**The band gap, mean nearest-neighbour distance and density of crystals with the cubic perovskite structure**

For 18 crystals with the cubic perovskite structure, the following table gives the band gap, mean nearest-neighbour distance and density as calculated with PBEsol in CP2K. We take the mean atomic mass directly from the formula rather than from the calculations.

```
crystal,band gap (eV),mean atomic mass (u),mean nearest-neighbour distance (Å),density (g/cm³)
CsSrBr3,4.1,92.05,3.206,3.68
CaHfO3,3.7,53.31,2.193,6.66
CsCdF3,3.1,60.46,2.432,5.54
RbCdF3,2.9,50.97,2.403,4.84
KCdF3,2.9,41.70,2.388,4.04
TiGeO3,2.0,33.70,2.083,4.91
CsCdCl3,1.5,70.33,2.840,4.05
CsCdBr3,0.6,97.01,2.993,4.77
CsHgF3,0.4,78.10,2.490,6.67
CsSnBr3,0.3,98.27,3.162,4.10
CaGeO3,0.2,32.14,2.047,4.94
TiPbS3,0.0,70.25,2.564,5.49
CsTiI3,0.0,112.30,3.114,4.90
SrNbO3,0.0,45.70,2.185,5.77
NaHgBr3,0.0,92.66,2.983,4.60
AgWO3,0.0,67.94,2.102,9.64
BaTiS3,0.0,56.28,2.593,4.26
TlHgBr3,0.0,128.94,2.976,6.45
```

Crystals with a higher mean atomic mass tend to have a larger mean nearest-neighbour distance as well, though the relation is not strict. The tendency does not hold for TlHgBr3 and CsSrBr3. With 128.94 u against 92.05 u, TlHgBr3 has the higher mean atomic mass, yet its mean nearest-neighbour distance is smaller: 2.976 Å against 3.206 Å. Another exception appears with AgWO3 and RbCdF3. The mean atomic mass of AgWO3 is higher, 67.94 u compared with 50.97 u for RbCdF3, but its mean nearest-neighbour distance (2.102 Å) is smaller than that of RbCdF3 (2.403 Å).